Table of Young's modulus and volume per atom for crystals of three elements

This table collects the Young's modulus and volume per atom of 14 crystals of three elements. The values come from PET-MAD-S 1.6 calculations carried out in UPET.

| crystal | Young's modulus (GPa) | volume per atom (Å³) |
|---|---|---|
| YSc4N5 (R-3m) | 360.12 | 11.91 |
| Pt2PN3 (P2_1) | 355.92 | 10.98 |
| TaNbC2 (Imm2) | 238.32 | 11.64 |
| Zr2AlP (Pmn2_1) | 201.16 | 17.95 |
| MoPbO3 (cubic perovskite) | 155.26 | 12.69 |
| Y3TlP4 (Pm-3m) | 103.45 | 23.27 |
| Ge4SeS3 (R-3m) | 89.56 | 20.52 |
| CuAg2Sn (Pmmn) | 64.16 | 17.29 |
| In5Sb4As (Imm2) | 54.99 | 33.55 |
| ZrSiO4 (F-43m) | 50.88 | 23.17 |
| Li2AgF3 (P6_3/mcm) | 49.28 | 10.78 |
| CaCd3Ge (P4/nmm) | 41.79 | 23.74 |
| Cd3Te2Se (Imm2) | 35.28 | 33.02 |
| Cs3BrCl2 (P-6m2) | 14.73 | 44.32 |

Crystals with a higher Young's modulus tend to have a smaller volume per atom. Zr2AlP and Li2AgF3 depart from this. Zr2AlP has the higher Young's modulus (201.16 GPa against 49.28 GPa), yet its volume per atom is larger (17.95 Å³ against 10.78 Å³).

The Young's modulus ranges from 14.73 GPa for Cs3BrCl2 to 360.12 GPa for YSc4N5. Dividing the table by whether the crystals contain phosphorus gives 3 crystals with a mean Young's modulus of 220.18 GPa and a remainder with a mean of 104.94 GPa.